Here are 15 crystals of space group P4/mmm with their density of states near the Fermi level and Fermi velocity, calculated with PBEsol using FLEUR MaX-R8.1. These calculations start from structures that had already been relaxed with r2SCAN. Only the mean atomic mass is not a result of the calculations, since it follows from the formula.

```json
[
  {"crystal": "NbRhIr2", "DOS within 0.2 eV of the Fermi level (states/eV per atom)": 0.426, "mean Fermi velocity (×10⁵ m/s)": 6.0, "mean atomic mass (u)": 145.1},
  {"crystal": "Pt2SeO", "DOS within 0.2 eV of the Fermi level (states/eV per atom)": 0.622, "mean Fermi velocity (×10⁵ m/s)": 7.2, "mean atomic mass (u)": 121.3},
  {"crystal": "NiW", "DOS within 0.2 eV of the Fermi level (states/eV per atom)": 0.924, "mean Fermi velocity (×10⁵ m/s)": 4.1, "mean atomic mass (u)": 121.3},
  {"crystal": "NbCo2Pt", "DOS within 0.2 eV of the Fermi level (states/eV per atom)": 0.514, "mean Fermi velocity (×10⁵ m/s)": 3.1, "mean atomic mass (u)": 101.5},
  {"crystal": "NbAg", "DOS within 0.2 eV of the Fermi level (states/eV per atom)": 1.012, "mean Fermi velocity (×10⁵ m/s)": 5.0, "mean atomic mass (u)": 100.4},
  {"crystal": "Nb2CuRu", "DOS within 0.2 eV of the Fermi level (states/eV per atom)": 0.825, "mean Fermi velocity (×10⁵ m/s)": 3.0, "mean atomic mass (u)": 87.6},
  {"crystal": "ZnRu2Ge", "DOS within 0.2 eV of the Fermi level (states/eV per atom)": 1.038, "mean Fermi velocity (×10⁵ m/s)": 3.6, "mean atomic mass (u)": 85.0},
  {"crystal": "GaCu2Ag", "DOS within 0.2 eV of the Fermi level (states/eV per atom)": 0.268, "mean Fermi velocity (×10⁵ m/s)": 10.5, "mean atomic mass (u)": 76.2},
  {"crystal": "HfNbC2", "DOS within 0.2 eV of the Fermi level (states/eV per atom)": 0.303, "mean Fermi velocity (×10⁵ m/s)": 6.9, "mean atomic mass (u)": 73.9},
  {"crystal": "HfTiN2", "DOS within 0.2 eV of the Fermi level (states/eV per atom)": 0.400, "mean Fermi velocity (×10⁵ m/s)": 7.5, "mean atomic mass (u)": 63.6},
  {"crystal": "ZnNi", "DOS within 0.2 eV of the Fermi level (states/eV per atom)": 0.304, "mean Fermi velocity (×10⁵ m/s)": 7.0, "mean atomic mass (u)": 62.0},
  {"crystal": "TiAlCu2", "DOS within 0.2 eV of the Fermi level (states/eV per atom)": 0.635, "mean Fermi velocity (×10⁵ m/s)": 4.6, "mean atomic mass (u)": 50.5},
  {"crystal": "SnSF2", "DOS within 0.2 eV of the Fermi level (states/eV per atom)": 0.813, "mean Fermi velocity (×10⁵ m/s)": 1.7, "mean atomic mass (u)": 47.2},
  {"crystal": "NiSi", "DOS within 0.2 eV of the Fermi level (states/eV per atom)": 0.433, "mean Fermi velocity (×10⁵ m/s)": 4.4, "mean atomic mass (u)": 43.4},
  {"crystal": "TiVN2", "DOS within 0.2 eV of the Fermi level (states/eV per atom)": 0.656, "mean Fermi velocity (×10⁵ m/s)": 5.0, "mean atomic mass (u)": 31.7}
]
```

Looking at density of states near the Fermi level, ZnRu2Ge comes out highest at 1.038 states/eV per atom and GaCu2Ag lowest at 0.268 states/eV per atom. Crystals with a higher density of states near the Fermi level mostly have a lower Fermi velocity, though not in every case. Against this, NbAg has a higher density of states near the Fermi level than NbCo2Pt (1.012 states/eV per atom against 0.514 states/eV per atom), while its Fermi velocity is higher: 5.0 ×10⁵ m/s against 3.1 ×10⁵ m/s. The same goes for Pt2SeO compared with NbRhIr2. Its density of states near the Fermi level is higher, 0.622 states/eV per atom versus 0.426 states/eV per atom, but its Fermi velocity, at 7.2 ×10⁵ m/s, is higher than the 6.0 ×10⁵ m/s of NbRhIr2.